Calculated electron affinity and band gap for films with (001) faces that contain oxygen

For this report, 8 films with (001) faces that contain oxygen were studied. Their electron affinity and band gap, as calculated with PBEsol in VASP 6.6.1, are shown in the table.

```
crystal         crystal structure                     film  electron affinity (eV)  band gap (eV)
CsReO4(001)              I4_1/amd                   14.7 Å                    3.39           4.04
NaLaO2(001)              I4_1/amd                   11.4 Å                    1.12           2.11
Sr2PdO3(001)                    –  13 Å, Sr at the surface                    2.56           0.25
KAgSiO3(001)                 C2/c                    5.0 Å                    1.86           2.55
SnSO(001)                   P2_13                    5.7 Å                    5.45           0.55
MgGeO2(001)                  Pnma                    5.0 Å                    3.04           2.94
BaLaYHfO6(001)                  –    9 Å, Y at the surface                    1.50           3.34
CdSe2O5(001)                 C2/c                   10.4 Å                    3.48           3.15
```

The largest electron affinity is found for SnSO(001) and the smallest for NaLaO2(001), with values of 5.45 eV and 1.12 eV. In this table, there is no clear relation between the electron affinity and the band gap.